### Computed energy above the bulk and density of states near the Fermi level in sheets that contain sulfur

We calculated the energy above the bulk and density of states near the Fermi level of 9 sheets that contain sulfur with r2SCAN+D3(BJ) in GPAW 26.7.0 and give the results in the table.

\begin{tabular}{lrrr}
\hline
crystal & form & energy above the bulk (J/m²) & DOS within 0.2 eV of the Fermi level (states/eV per atom) \\
\hline
SnTeS & 3 layers & 0.321 & 0.23 \\
TiSnSe2S2 & 2 layers & 0.340 & 0.19 \\
ZrHfTaS6 & single layer & 0.373 & 0.33 \\
Nb2PdSe3S3 & 2 layers & 0.456 & 0.15 \\
TaMoSe2S2 & 3 layers & 0.472 & 0.48 \\
VMoS4 & single layer & 0.480 & 0.47 \\
NbWTe2S2 & single layer & 0.525 & 0.58 \\
TaWTe2S2 & 2 layers & 0.534 & 0.54 \\
Cu2TeS & 3 layers & 0.689 & 0.65 \\
\hline
\end{tabular}

The density of states near the Fermi level ranges from 0.15 states/eV per atom for Nb2PdSe3S3 up to 0.65 states/eV per atom for Cu2TeS. On the whole, the energy above the bulk rises with the density of states near the Fermi level: where the density of states near the Fermi level is higher, the energy above the bulk tends to be higher too. SnTeS and Nb2PdSe3S3 go the other way. Although the density of states near the Fermi level of SnTeS is higher (0.23 states/eV per atom versus 0.15 states/eV per atom), its energy above the bulk of 0.321 J/m² is lower than the 0.456 J/m² found for Nb2PdSe3S3. Taking only the 3 crystals that contain selenium, the mean density of states near the Fermi level comes to 0.27 states/eV per atom, against 0.47 states/eV per atom for the remaining ones.